### The distance to the site's neighbours and maximum gap near the Fermi level of point defects in crystals that contain arsenic

The table below lists the distance to the site's neighbours and maximum gap near the Fermi level of 13 point defects in crystals that contain arsenic. All values were calculated with r2SCAN in VASP.

```
crystal     crystal structure                      defect  mean distance to neighbours (Å)  max. gap near the Fermi level (eV)
NbAsO5                 P4/nmm  Si-doped, cell of 28 atoms                           1.6248                               3.905
B6AsP5                     Cm                      10% Si                           2.0165                               1.145
YAlAsP                   Pmm2                      10% Si                           2.3476                               0.717
AlAs                 wurtzite  Ge-doped, cell of 48 atoms                           2.4389                               1.980
GeAs                        –             5.56% Al, sheet                           2.4929                               1.707
Al3As2P                  Imm2  Ge-doped, cell of 30 atoms                           2.4961                               1.592
In5As2P3                   Cm                    16.7% Si                           2.5655                               0.587
AlGaInAs3                P3m1  Hg-doped, cell of 24 atoms                           2.6284                               0.564
Al4SbAs3                 Pmm2  Te-doped, cell of 32 atoms                           2.7296                               1.224
Al4As3P                  Pmm2                    12.5% Pb                           2.7582                               0.397
AlIn2SbAs2               Imm2                      25% Te                           2.8565                               0.311
AlGaSbAs                  R3m  Pb-doped, cell of 28 atoms                           2.8614                               0.563
CsCd4As3               P4/mmm  Rb-doped, cell of 32 atoms                           4.1845                               0.580
```

The distance to the site's neighbours ranges from 1.6248 Å for Si-doped NbAsO5 to 4.1845 Å for Rb-doped CsCd4As3. On the whole, the crystals with the larger maximum gap near the Fermi level are those with the smaller distance to the site's neighbours. One exception is GeAs with 5.56% Al. Its maximum gap near the Fermi level of 1.707 eV exceeds the 1.145 eV of B6AsP5 with 10% Si, but its distance to the site's neighbours (2.4929 Å) is larger than that of B6AsP5 with 10% Si (2.0165 Å).